### A table of elastic constant C33, mean nearest-neighbour distance, elastic constant C13 and elastic constant C11 for crystals of space group P-6

For each of 12 crystals of space group P-6, we calculated the elastic constant C33, mean nearest-neighbour distance, elastic constant C13 and elastic constant C11 with PET-OMat-S, using UPET, and the results are collected in the table below.

```
crystal,C33 (GPa),mean nearest-neighbour distance (Å),C13 (GPa),C11 (GPa)
Ti3CrMo2N6,573.3,2.0134,131.3,408.9
TiCrN2,493.8,1.9843,102.7,403.2
TaCrC2,575.1,2.0096,186.2,393.8
V3Al3N8,290.0,1.7965,114.5,219.1
Sc3V3N8,229.0,1.8395,98.0,138.0
Si3Ge3P8,96.5,2.2934,41.2,85.9
Ca3Au3Sb2P,89.0,2.8278,47.0,76.7
Si3Sn3P8,84.5,2.3513,32.0,73.0
CdW6SnSe6,244.9,2.7332,28.3,42.5
Ba3Sr3V2N6,95.1,2.2043,40.1,39.3
Sr2CuS3,41.1,2.4420,21.9,38.3
CaHgGeSe3,33.5,2.6414,9.8,21.8
```

If you sort the table by elastic constant C11, you will find that a higher elastic constant C11 generally means a higher elastic constant C13. Look at Ti3CrMo2N6 and TaCrC2 to see that the rule is not strict: Ti3CrMo2N6 has a higher elastic constant C11 (408.9 GPa against 393.8 GPa), but a lower elastic constant C13 (131.3 GPa against 186.2 GPa). The elastic constant C13 ranges from 9.8 GPa for CaHgGeSe3 up to 186.2 GPa for TaCrC2.